# Formation energy, net spin moment per atom and volume per atom for a set of crystals of space group Imm2 that contain carbon

The formation energy, net spin moment per atom and volume per atom of 7 crystals of space group Imm2 that contain carbon are given in the table below. None of these values is measured: each was calculated with PBE in VASP 6.6.1.

```json
[
  {"crystal": "Ta6V3Fe3C2", "formation energy (eV/atom)": -0.333, "net moment per atom (μB)": 0.196, "volume per atom (Å³)": 13.73},
  {"crystal": "Ta6Cr3Fe3C2", "formation energy (eV/atom)": -0.323, "net moment per atom (μB)": 0.247, "volume per atom (Å³)": 13.31},
  {"crystal": "Nb6Mn3Ni3C2", "formation energy (eV/atom)": -0.287, "net moment per atom (μB)": 0.032, "volume per atom (Å³)": 13.26},
  {"crystal": "V3Co3W6C2", "formation energy (eV/atom)": -0.126, "net moment per atom (μB)": 0.000, "volume per atom (Å³)": 12.68},
  {"crystal": "V2Au2IrC5", "formation energy (eV/atom)": 0.461, "net moment per atom (μB)": 0.000, "volume per atom (Å³)": 10.80},
  {"crystal": "Cr23B2C4", "formation energy (eV/atom)": -0.099, "net moment per atom (μB)": 0.000, "volume per atom (Å³)": 10.24},
  {"crystal": "Mn23B2C4", "formation energy (eV/atom)": -0.128, "net moment per atom (μB)": 0.486, "volume per atom (Å³)": 9.73}
]
```

There is a general tendency for the formation energy to be lower where the net spin moment per atom is larger. One exception concerns Mn23B2C4 and Ta6V3Fe3C2. The net spin moment per atom is larger for Mn23B2C4 (0.486 μB) than for Ta6V3Fe3C2 (0.196 μB), while the formation energy of Mn23B2C4, at −0.128 eV/atom, is higher than that of Ta6V3Fe3C2, at −0.333 eV/atom.